### Table of elastic constant C11, longitudinal speed of sound and c-axis product of resistivity and mean free path for crystals of three elements

We calculated the elastic constant C11, longitudinal speed of sound and c-axis product of resistivity and mean free path of 10 crystals of three elements with PBEsol, using the unnamed code. The results are listed below.

```
crystal           C11 (GPa)  longitudinal speed of sound (km/s)  c-axis product of resistivity and mean free path (×10⁻¹⁶ Ω m²)
HfRuN (P3m1)          318.4                                 5.0                                                           6.269
Al2CoRu (P4/mmm)      323.2                                 7.1                                                          10.532
Ti2Ru3W (P4/mmm)      450.3                                 6.1                                                          11.323
TaSiC2 (P3m1)         380.6                                 6.5                                                          11.601
TaRuGe (P4/nmm)       252.3                                 4.9                                                          12.708
Al3NiCu2 (P-3m1)      266.1                                 6.2                                                          12.910
Y3Mg2Al (P-3m1)       110.4                                 5.0                                                          16.952
TiCu2Ag (I-4m2)       173.8                                 4.9                                                          19.009
ScIrSi3 (I4mm)        177.9                                 5.4                                                          19.800
NaZnGe (P4/nmm)        61.9                                 3.8                                                          47.642
```

The c-axis product of resistivity and mean free path ranges from 6.269 ×10⁻¹⁶ Ω m² for HfRuN to 47.642 ×10⁻¹⁶ Ω m² for NaZnGe. There is a tendency for the elastic constant C11 to be lower when the c-axis product of resistivity and mean free path is larger.

Ti2Ru3W and HfRuN go against this tendency. Ti2Ru3W has the larger c-axis product of resistivity and mean free path (11.323 ×10⁻¹⁶ Ω m² against 6.269 ×10⁻¹⁶ Ω m²), yet its elastic constant C11 is higher: 450.3 GPa against 318.4 GPa. Averaged over the 4 crystals that contain ruthenium, the c-axis product of resistivity and mean free path is 10.208 ×10⁻¹⁶ Ω m². For the rest it is 21.319 ×10⁻¹⁶ Ω m².